### Computed surface energy, density of states near the Fermi level, mean nearest-neighbour distance and work function across films that contain tungsten

Here we compare surface energy, density of states near the Fermi level, mean nearest-neighbour distance and work function for 10 films that contain tungsten. The values come from calculations with PBE, run in GPAW.

```json
[
  {"crystal": "NbWO4(100)", "crystal structure": "I-4m2", "film": "8.0 Å", "surface energy (J/m²)": 1.2, "DOS within 0.2 eV of the Fermi level (states/eV per atom)": 0.3, "mean nearest-neighbour distance (Å)": 1.9424, "work function (eV)": 3.65},
  {"crystal": "TiWO4(100)", "crystal structure": "I-4m2", "film": "7.9 Å", "surface energy (J/m²)": 0.8, "DOS within 0.2 eV of the Fermi level (states/eV per atom)": 0.1, "mean nearest-neighbour distance (Å)": 1.8975, "work function (eV)": 3.88},
  {"crystal": "Al4W(110)", "crystal structure": "I4/m", "film": "4.6 Å", "surface energy (J/m²)": 1.6, "DOS within 0.2 eV of the Fermi level (states/eV per atom)": 0.8, "mean nearest-neighbour distance (Å)": 2.6623, "work function (eV)": 3.93},
  {"crystal": "W2Mo(010)", "crystal structure": "Cmmm", "film": "19.1 Å", "surface energy (J/m²)": 3.7, "DOS within 0.2 eV of the Fermi level (states/eV per atom)": 0.9, "mean nearest-neighbour distance (Å)": 2.7069, "work function (eV)": 4.01},
  {"crystal": "Ta2WMoSi8(010)", "crystal structure": "Cmm2", "film": "12.0 Å", "surface energy (J/m²)": 2.1, "DOS within 0.2 eV of the Fermi level (states/eV per atom)": 0.5, "mean nearest-neighbour distance (Å)": 2.5634, "work function (eV)": 4.30},
  {"crystal": "TiW4(100)", "crystal structure": "C2/m", "film": "6.5 Å", "surface energy (J/m²)": 3.5, "DOS within 0.2 eV of the Fermi level (states/eV per atom)": 1.3, "mean nearest-neighbour distance (Å)": 2.6117, "work function (eV)": 4.36},
  {"crystal": "W3Si5Ge(010)", "crystal structure": "Fmm2", "film": "13.8 Å", "surface energy (J/m²)": 2.3, "DOS within 0.2 eV of the Fermi level (states/eV per atom)": 0.5, "mean nearest-neighbour distance (Å)": 2.5576, "work function (eV)": 4.36},
  {"crystal": "W3MoSi8(010)", "crystal structure": "Cmmm", "film": "11.8 Å", "surface energy (J/m²)": 2.4, "DOS within 0.2 eV of the Fermi level (states/eV per atom)": 0.5, "mean nearest-neighbour distance (Å)": 2.5706, "work function (eV)": 4.47},
  {"crystal": "WB(001)", "crystal structure": "Cmcm", "film": "7.8 Å", "surface energy (J/m²)": 3.4, "DOS within 0.2 eV of the Fermi level (states/eV per atom)": 0.6, "mean nearest-neighbour distance (Å)": 2.0620, "work function (eV)": 4.60},
  {"crystal": "TaW(010)", "crystal structure": "Cmmm", "film": "6.9 Å", "surface energy (J/m²)": 2.9, "DOS within 0.2 eV of the Fermi level (states/eV per atom)": 0.9, "mean nearest-neighbour distance (Å)": 2.7604, "work function (eV)": 4.81}
]
```

There is a tendency here. Crystals with a larger mean nearest-neighbour distance mostly show a higher density of states near the Fermi level too. Take Ta2WMoSi8(010) and WB(001). Ta2WMoSi8(010) has the larger mean nearest-neighbour distance, 2.5634 Å against 2.0620 Å. But its density of states near the Fermi level is lower, 0.5 states/eV per atom against 0.6 states/eV per atom. Of all the crystals here, TaW(010) has the largest mean nearest-neighbour distance. Its value is 2.7604 Å. The smallest mean nearest-neighbour distance is that of TiWO4(100), 1.8975 Å.